### Crystals of space group I4mm compared by c-axis Drude plasma energy, basal-plane product of resistivity and mean free path and volume per atom

Using the unnamed code with r2SCAN, we obtained the c-axis Drude plasma energy, basal-plane product of resistivity and mean free path and volume per atom of 10 crystals of space group I4mm, listed in the table below.

```
crystal    c-axis Drude plasma energy (eV)  basal-plane product of resistivity and mean free path (×10⁻¹⁶ Ω m²)  volume per atom (Å³)
Ti2VCN2                              3.142                                                                  6.5                   9.4
TiNbVN3                              1.389                                                                  4.6                   9.7
HfTaNbN3                             1.408                                                                  5.6                  11.1
ZrHfTiN3                             3.950                                                                  6.5                  11.2
TiTaMo                               3.752                                                                  5.5                  16.7
MgGa3Pt                              4.524                                                                 10.0                  17.7
LaRhSi3                              3.985                                                                 16.6                  18.0
BaZn3Ga                              4.943                                                                 13.6                  21.9
SrMg2ZnIn                            6.036                                                                 10.2                  26.0
SnSb                                 2.501                                                                 10.3                  30.4
```

In most pairs of crystals, the one with the larger volume per atom also has the larger basal-plane product of resistivity and mean free path. Compare TiTaMo and Ti2VCN2: the volume per atom is 16.7 Å³ for TiTaMo and 9.4 Å³ for Ti2VCN2, while the basal-plane product of resistivity and mean free path is 5.5 ×10⁻¹⁶ Ω m² and 6.5 ×10⁻¹⁶ Ω m². Against the tendency, the basal-plane product of resistivity and mean free path of TiTaMo is smaller.

SnSb reaches the largest volume per atom in the table (30.4 Å³), while Ti2VCN2 has the smallest (9.4 Å³). A similar volume per atom does not guarantee a similar basal-plane product of resistivity and mean free path. MgGa3Pt and LaRhSi3 have volumes per atom of 17.7 Å³ and 18.0 Å³ but basal-plane products of resistivity and mean free path of 10.0 ×10⁻¹⁶ Ω m² and 16.6 ×10⁻¹⁶ Ω m².